This table holds densities of states near the Fermi level for 16 crystals of space group Pmm2. The values come from r2SCAN calculations in the unnamed plane-wave code. Structure relaxation was done separately, with PBE. Mean atomic masses are taken from the formula and were not calculated.

| crystal | mean atomic mass (u) | DOS within 0.2 eV of the Fermi level (states/eV per atom) |
|---|---|---|
| Ni3Ru3P4 | 60.32 | 0.374 |
| HfTi3Si4 | 54.30 | 0.464 |
| ScZr2V | 69.59 | 0.855 |
| Ag6SnBi | 121.86 | 0.236 |
| YGaIn2As4 | 85.99 | 0.466 |
| CuAuPtRu | 139.17 | 0.831 |
| Al2Cd3Pd3 | 88.81 | 0.317 |
| HfNb3Si4 | 71.19 | 0.437 |
| Ta3Mn3Sb2 | 118.90 | 0.879 |
| CoNiGe2 | 65.72 | 0.325 |
| CoNiSn2 | 88.76 | 0.358 |
| Zr2Pb2I3N3 | 101.96 | 0.376 |
| AlAg6Bi | 110.40 | 0.271 |
| CoNiSi2 | 43.45 | 0.243 |
| Zr3Ta3Sb2 | 132.51 | 1.063 |
| HfV3Si4 | 55.46 | 0.546 |

There is no evident relation between density of states near the Fermi level and mean atomic mass in these data.